Using the unnamed code with HSEsol, we obtained the band gaps of 9 crystals of space group C2/m, listed in the table below. All crystals entered the calculations in structures previously relaxed with PBE. No calculation was needed for the mean atomic mass, which follows from the formula.

\begin{tabular}{lrr}
\hline
crystal & mean atomic mass (u) & band gap (eV) \\
\hline
CdPb5Te6 & 159.50 & 1.0 \\
Y6AlN7 & 47.03 & 1.3 \\
Sc3Ga2InN6 & 39.43 & 1.0 \\
AlGa6N7 & 38.81 & 1.9 \\
Ga2O3 & 37.49 & 3.7 \\
ZrTiZn2O6 & 36.58 & 3.8 \\
YAlN2 & 35.98 & 2.9 \\
ScAl3Ga2N6 & 29.12 & 4.1 \\
ZnSiO3 & 28.29 & 4.5 \\
\hline
\end{tabular}

Averaged over the 3 crystals that contain oxygen, the band gap is 4.0 eV. The remaining crystals average 2.0 eV. The band gap and the mean atomic mass tend to move in opposite directions. Where the band gap is larger, the mean atomic mass is mostly lower. An exception appears between Y6AlN7 (band gap 1.3 eV, mean atomic mass 47.03 u) and Sc3Ga2InN6 (band gap 1.0 eV, mean atomic mass 39.43 u). The band gap is larger for Y6AlN7, but its mean atomic mass is higher.